Here the calculated work function and density of states near the Fermi level are shown for 17 films that contain vanadium. The values come from r2SCAN calculations carried out in VASP. The crystal structures used here were relaxed beforehand with PBE.

| crystal | crystal structure | film | work function (eV) | DOS within 0.2 eV of the Fermi level (states/eV per atom) |
|---|---|---|---|---|
| TiVC2(10-10) | R-3m | 5.2 Å | 4.1 | 0.52 |
| TiVSi4(010) | P2_1/m | 3.6 Å | 4.5 | 0.46 |
| VO2(001) | P4_2/mnm | 5.7 Å | 5.2 | 0.39 |
| V2CoRuSi2(100) | Pmn2_1 | 5.5 Å | 4.7 | 0.99 |
| V2Ga5(100) | P4/mbm | 9.0 Å | 4.3 | 0.80 |
| V3B2(100) | P4/mbm | 8.6 Å | 4.1 | 0.63 |
| Ta2VC3(001) | Immm | 4.7 Å | 4.2 | 0.69 |
| Ta2V3B10(11-20) | – | 8 Å, Ta at the surface | 4.5 | 0.24 |
| V2AlC(10-10) | P6_3/mmc | 12.6 Å | 3.9 | 0.70 |
| VMoN2(10-10) | P-3m1 | 9.7 Å | 4.3 | 0.49 |
| VB(001) | Cmcm | 5.9 Å | 4.0 | 0.45 |
| VSi2(0001) | P6_422 | 4.2 Å | 4.4 | 0.73 |
| TaV2B3(001) | – | 9 Å, Ta at the surface | 3.7 | 0.35 |
| VCoSi(010) | Pnma | 7.1 Å | 4.8 | 1.17 |
| VPt2(010) | Immm | 7.6 Å | 4.8 | 1.04 |
| VN(10-10) | NiAs type | 9.5 Å | 4.2 | 0.61 |
| VB2(11-20) | P6/mmm | 9.0 Å | 5.2 | 0.41 |

Knowing the work function of a crystal in this set says little about its density of states near the Fermi level. The two ends of the density of states near the Fermi level column are VCoSi(010), whose value of 1.17 states/eV per atom is the highest, and Ta2V3B10(11-20), whose value of 0.24 states/eV per atom is the lowest. Taken together, the 5 crystals in the table that contain boron have a mean density of states near the Fermi level of 0.42 states/eV per atom. For the other crystals, the mean is 0.72 states/eV per atom.